This table gives the Poisson's ratio, density and longitudinal speed of sound of 6 crystals that contain carbon, as obtained from rev-vdW-DF2 calculations carried out in CP2K.

```
crystal,structure,Poisson's ratio,density (g/cm³),longitudinal speed of sound (km/s)
ZrNbCN,P4/mmm,0.228,7.38,8.303
ZrC,rock salt,0.210,6.65,8.318
GeC3,P-4m2,0.149,5.16,10.329
HfNbC2,P4/mmm,0.201,10.39,7.273
SnC3,P-4m2,0.276,6.11,7.319
ZrTaC2,R-3m,0.207,10.37,7.338
```

In most cases, a higher longitudinal speed of sound goes together with a lower density. The trend does not hold for ZrNbCN and SnC3. Although ZrNbCN has the higher longitudinal speed of sound of the two (8.303 km/s against 7.319 km/s), its density is higher than that of SnC3 (7.38 g/cm³ against 6.11 g/cm³). The highest density in the table belongs to HfNbC2, with 10.39 g/cm³, and the lowest density to GeC3, with 5.16 g/cm³.